Here are 8 crystals that contain palladium, each with its Young's modulus and elastic constant C13 as calculated using HSE06 in the unnamed code.

```json
[
  {"crystal": "La2CuPd (P4/mmm)", "Young's modulus (GPa)": 47.38, "C13 (GPa)": 43.34},
  {"crystal": "PdPb (NiAs type)", "Young's modulus (GPa)": 60.86, "C13 (GPa)": 74.17},
  {"crystal": "GaPd5P (P4/mmm)", "Young's modulus (GPa)": 185.45, "C13 (GPa)": 120.10},
  {"crystal": "InAuPd2 (P4/mmm)", "Young's modulus (GPa)": 149.13, "C13 (GPa)": 125.69},
  {"crystal": "CuPd2Sn (P4/mmm)", "Young's modulus (GPa)": 132.27, "C13 (GPa)": 130.56},
  {"crystal": "AlPd3 (I4/mcm)", "Young's modulus (GPa)": 148.80, "C13 (GPa)": 131.21},
  {"crystal": "PdIrO2 (R-3m)", "Young's modulus (GPa)": 176.37, "C13 (GPa)": 172.71},
  {"crystal": "TaPd (P4/nmm)", "Young's modulus (GPa)": 238.13, "C13 (GPa)": 174.42}
]
```

For elastic constant C13, TaPd sits at the upper end of the table with 174.42 GPa and La2CuPd at the lower end with 43.34 GPa. Where the elastic constant C13 is higher, the Young's modulus is usually higher as well. The comparison of AlPd3 with GaPd5P goes against the trend. With 131.21 GPa to 120.10 GPa, AlPd3 has the higher elastic constant C13, but with 148.80 GPa to 185.45 GPa, its Young's modulus is the lower of the two.